Calculated outward shift of the neighbours and maximum shift of a host atom for point defects in crystals that contain indium

Each row is one of 7 point defects in crystals that contain indium. The outward shift of the neighbours and maximum shift of a host atom come from calculations with r2SCAN. The program was the unnamed code.

| crystal | crystal structure | defect | mean outward shift of neighbours (Å) | max. shift of a host atom (Å) |
|---|---|---|---|---|
| Ga3In2Sb5 | C2 | In-on-Ga antisite (site 1 of 2), cell of 30 atoms | 0.1 | 0.14 |
| In4SeS5 | C2 | Se-on-S antisite (site 3 of 3), cell of 40 atoms | 0.1 | 0.10 |
| Ga3InSb4 | Amm2 | Sb vacancy (next to 4 Ga), cell of 31 atoms | 0.0 | 0.56 |
| Ca2In8Ag | P4/mmm | In vacancy (site 2 of 3), cell of 32 atoms | −0.1 | 0.18 |
| Al2Ga2In3Sb7 | R3m | Ga-on-Sb antisite (site 4 of 7), cell of 42 atoms | −0.2 | 0.28 |
| GaInO3 | C2/m | O vacancy (site 1 of 3), cell of 29 atoms | −0.2 | 0.24 |
| Ga2In3As3P2 | R3m | Ga vacancy (next to 1 As and 3 P), cell of 29 atoms | −0.6 | 2.13 |

On the whole, a crystal with a larger maximum shift of a host atom has a smaller outward shift of the neighbours. This is a tendency, not a law. The Sb vacancy in Ga3InSb4 and the O vacancy in GaInO3 break the pattern. With 0.56 Å against 0.24 Å, the Sb vacancy in Ga3InSb4 has the larger maximum shift of a host atom. Its outward shift of the neighbours of 0.0 Å is larger than the −0.2 Å of the O vacancy in GaInO3.